Computed values of density, mean nearest-neighbour distance, formation energy and band gap for crystals of space group R3

In the table I have put together the density, mean nearest-neighbour distance, formation energy and band gap of 13 crystals of space group R3. I calculated every value myself in VASP at the PBE level.

| crystal | density (g/cm³) | mean nearest-neighbour distance (Å) | formation energy (eV/atom) | band gap (eV) |
|---|---|---|---|---|
| LaY2ScO6 | 5.251 | 2.19 | -3.51 | 4.31 |
| Ca2ZrHfS6 | 3.770 | 2.60 | -1.72 | 1.60 |
| Ca2TiGeO6 | 4.024 | 1.99 | -2.67 | 3.14 |
| Cd2SiGeO6 | 6.183 | 1.91 | -1.70 | 1.80 |
| Ca3SiGe5 | 4.049 | 2.69 | -0.44 | 0.00 |
| MgTiGeSnO6 | 4.928 | 2.00 | -2.10 | 1.18 |
| FeNi2PO6 | 5.459 | 1.81 | -1.22 | 0.00 |
| HfTiInCuO6 | 6.855 | 2.00 | -2.32 | 1.09 |
| FeRuSb2O6 | 6.333 | 2.03 | -1.05 | 0.00 |
| Li4TaNb3O12 | 5.196 | 1.93 | -2.64 | 3.49 |
| Na3AsH6O7 | 2.599 | 1.45 | -1.36 | 3.85 |
| La2ScInO6 | 6.202 | 2.18 | -3.01 | 3.94 |
| ZnCuGe2O6 | 6.169 | 1.92 | -1.25 | 0.00 |

The density and the band gap do not seem to be related in any clear way here. The density ranges from 2.599 g/cm³ for Na3AsH6O7 to 6.855 g/cm³ for HfTiInCuO6. Although the density of La2ScInO6 (6.202 g/cm³) hardly differs from that of ZnCuGe2O6 (6.169 g/cm³), the band gap is 3.94 eV in one case and 0.00 eV in the other. For the 3 crystals that contain calcium, I got a mean density of 3.948 g/cm³, compared with 5.518 g/cm³ for all other crystals in the table.